Here we list density and volume per atom for 16 crystals of two elements. The calculations used MACE-MPA-0 and were run in MACE. The mean atomic mass is not a calculated result. It follows from the formula.

| crystal | structure | mean atomic mass (u) | density (g/cm³) | volume per atom (Å³) |
|---|---|---|---|---|
| PtRu2 | C2/m | 132.41 | 15.310 | 14.4 |
| WMo | P4/mmm | 139.90 | 14.657 | 15.8 |
| MnW | Cmmm | 119.39 | 14.179 | 14.0 |
| Pb6O | P-31c | 179.89 | 10.753 | 27.8 |
| V3Au | Pm-3n | 87.45 | 9.939 | 14.6 |
| NiCu | Pmmn | 61.12 | 8.948 | 11.3 |
| Ti2Pt | antifluorite | 96.94 | 8.466 | 19.0 |
| NbN | I4_1md | 53.46 | 8.068 | 11.0 |
| Mn5C2 | C2/c | 42.67 | 7.865 | 9.0 |
| Ge13Pb3 | P3m1 | 97.86 | 6.128 | 26.5 |
| Sb3As | R-3m | 110.05 | 6.085 | 30.0 |
| Ca3Au | Pnma | 79.30 | 3.995 | 33.0 |
| GaS | I4/mcm | 50.89 | 3.921 | 21.6 |
| V2Al5 | P4/mbm | 33.83 | 3.566 | 15.8 |
| Al5Cu | P4/mmm | 33.08 | 3.542 | 15.5 |
| TiAl2 | P-3m1 | 33.94 | 3.471 | 16.2 |

As a rule of thumb, a higher density comes with a higher mean atomic mass in this table. Some crystals do not follow it. Compare NiCu and Sb3As. NiCu has the higher density, 8.948 g/cm³ against 6.085 g/cm³. But its mean atomic mass is lower, 61.12 u against 110.05 u. Density is mean atomic mass divided by volume per atom. Sb3As has the heavier atoms. But its volume per atom is 30.0 Å³, while that of NiCu is 11.3 Å³. The extra room makes Sb3As the less dense crystal. Likewise, Mn5C2 has a higher density than Ca3Au, 7.865 g/cm³ against 3.995 g/cm³, but a lower mean atomic mass, 42.67 u against 79.30 u. Although its atoms weigh more, Ca3Au is less dense than Mn5C2. Its volume per atom is larger, 33.0 Å³ against 9.0 Å³. Density depends only on mass and volume per atom, so this is the reason. Mean density: 3.526 g/cm³ for the 3 crystals that contain aluminium, 9.101 g/cm³ for the others.